## Lattice parameter c and minimum optical phonon frequency in crystals of space group C222

The table lists the lattice parameter c and minimum optical phonon frequency of 13 crystals of space group C222. All values were calculated with MACE-MPA-0+D3(BJ) in MACE.

```
crystal    c (Å)  min. optical phonon at Γ (cm⁻¹)
Hf2GeO6     6.48                           -78.16
Al2InAs3    5.82                            62.29
Ge2CO6      5.42                          -175.83
W2MoSi6     6.49                           134.74
Zr3HfO8     5.73                            95.61
Zr3GeO8     5.62                            81.44
Ge2SnO6     6.19                          -109.03
Zr3TiO8     5.65                            75.28
Ti2GeO6     6.16                           -67.83
Ti2SnO6     6.44                           -74.88
Zr2HfSiO8   5.53                            68.02
Zr2HfSnO8   5.69                            98.90
Zr2GeO6     6.64                           -59.95
```

The minimum optical phonon frequency ranges from -175.83 cm⁻¹ for Ge2CO6 to 134.74 cm⁻¹ for W2MoSi6. No consistent relation between the minimum optical phonon frequency and the lattice parameter c appears in this set. The minimum optical phonon frequency is not monotonic in Ti2GeO6 -67.83 cm⁻¹, Zr2GeO6 -59.95 cm⁻¹, Hf2GeO6 -78.16 cm⁻¹, although only one element changes down the group. Negative values in the table are imaginary frequencies. Where one appears, the structure is not stable as given.